Using VASP 6.6.1 with PBEsol, the mean nearest-neighbour distance, density of states near the Fermi level and work function were calculated for 11 films that contain germanium, and the results are gathered in the table.

```
crystal	crystal structure	film	mean nearest-neighbour distance (Å)	DOS within 0.2 eV of the Fermi level (states/eV per atom)	work function (eV)
Ca2AgGe(010)	Amm2	7.7 Å	2.81	0.605	3.021
CrGeTe2(001)	Pnnm	6.1 Å	2.78	0.496	4.509
Sr5Si5Ge3Sn2(11-20)	–	11 Å, Sn at the surface	2.72	0.440	3.444
Ta2Si3Ge(010)	Amm2	7.0 Å	2.64	0.637	4.226
GaInAu2Ge(0001)	–	13 Å, Ge at the surface	2.62	0.447	4.348
TiNbGe2(010)	Cmmm	9.4 Å	2.60	0.675	3.828
W3Si4Ge2(010)	Fmm2	13.8 Å	2.55	0.526	4.407
Ti2Ag2SiGe(100)	Pmn2_1	5.7 Å	2.55	0.900	4.343
W2Si3Ge(010)	Amm2	9.1 Å	2.53	0.531	4.459
Ti2Si3Ge(110)	C222_1	11.9 Å	2.52	0.573	4.815
NiPtGe2(010)	P2_1/m	7.2 Å	2.37	0.502	4.747
```

For these crystals, the work function and the density of states near the Fermi level appear to vary independently of each other. Of all entries, Ti2Ag2SiGe(100) shows the highest density of states near the Fermi level, 0.900 states/eV per atom, and Sr5Si5Ge3Sn2(11-20) the lowest, 0.440 states/eV per atom.